Density and Poisson's ratio of crystals that contain copper

Each of the 18 crystals that contain copper in the table was calculated with SevenNet-l3i5 in SevenNet, and the columns give the density and Poisson's ratio that came out.

```
crystal        structure  density (g/cm³)  Poisson's ratio
LiAl4Cu3O8            C2              3.8            0.323
CuO             P4_2/mmc              5.9            0.424
ScVCu2            P4/mmm              6.0            0.353
Ga3InCu4O8         P-3m1              6.1            0.350
GaInCu2O4          P-3m1              6.1            0.360
Ga2CuAuSe4           I-4              6.2            0.367
LiZnCu2           P4/mmm              6.5            0.343
Sr2CuAuO4           C2/m              6.6            0.327
ZnCuO2          I4_1/amd              6.8            0.393
NiCuSn8             C222              7.4            0.422
Mn2AlInCd2Cu2       P4mm              7.8            0.356
CoCu                R-3m              8.9            0.344
MnCoCu3Pd3         P-4m2              9.6            0.362
Co2Ni2CuPd3         Pmm2             10.1            0.345
Hf2CuPt           P4/mmm             14.4            0.403
CoCu3Pt3            Imm2             14.7            0.415
Cu2PtIr              R3m             15.4            0.355
CuPtIrRu            P4mm             16.2            0.340
```

In the Poisson's ratio column the two ends are CuO and LiAl4Cu3O8: CuO has the highest Poisson's ratio with 0.424, and LiAl4Cu3O8 the lowest Poisson's ratio with 0.323. Knowing the density of a crystal in this table tells you little about its Poisson's ratio.